Calculations with PBEsol in CP2K 2026.2 yielded the band gap, electron affinity and ionisation energy of 14 films that contain aluminium, which are listed below. All structures used here were relaxed beforehand with PBE.

| crystal | crystal structure | film | band gap (eV) | electron affinity (eV) | ionisation energy (eV) |
|---|---|---|---|---|---|
| KAlMo2O8(10-10) | P-3m1 | 4.9 Å | 0.45 | 5.889 | 6.337 |
| InAlN2(110) | I-42d | 8.4 Å | 0.81 | 4.483 | 5.295 |
| Al3Ga2As3P2(100) | Imm2 | 8.0 Å | 1.16 | 4.284 | 5.439 |
| Al2TeC(11-20) | R3m | 5.5 Å | 0.15 | 4.210 | 4.361 |
| AlGa2Sb2As(100) | Imm2 | 4.3 Å | 0.77 | 4.169 | 4.938 |
| Ga3AlN4(11-20) | P3m1 | 8.0 Å | 1.74 | 4.091 | 5.827 |
| AlAgO2(11-20) | R-3m | 4.4 Å | 1.41 | 4.060 | 5.467 |
| AlIn4P5(11-20) | R3m | 4.1 Å | 1.91 | 3.859 | 5.773 |
| GaAlN2(100) | Pca2_1 | 5.5 Å | 2.18 | 3.582 | 5.762 |
| AlGa4As5(100) | I-4 | 18.2 Å | 0.75 | 3.574 | 4.328 |
| Sc4AlInN6(010) | Cmmm | 6.7 Å | 0.91 | 2.861 | 3.772 |
| Al2O3(100) | C2/m | 11.6 Å | 4.15 | 2.791 | 6.940 |
| ScAlO3(001) | C2/m | 12.8 Å | 3.79 | 2.312 | 6.105 |
| AlN(0001) | – | 15 Å, Al at the surface | 3.44 | 1.970 | 5.413 |

Crystals with a larger electron affinity tend to have a smaller band gap. Not all crystals follow this pattern. The electron affinity is larger for Al3Ga2As3P2(100) (4.284 eV) than for AlGa4As5(100) (3.574 eV), whereas the band gap of Al3Ga2As3P2(100) (1.16 eV) is larger than that of AlGa4As5(100) (0.75 eV). The trend is also broken by Ga3AlN4(11-20) relative to Sc4AlInN6(010): despite a larger electron affinity (4.091 eV versus 2.861 eV), Ga3AlN4(11-20) shows a band gap of 1.74 eV, which is larger than the 0.91 eV of Sc4AlInN6(010). The band gap is largest for Al2O3(100) (4.15 eV) and smallest for Al2TeC(11-20) (0.15 eV).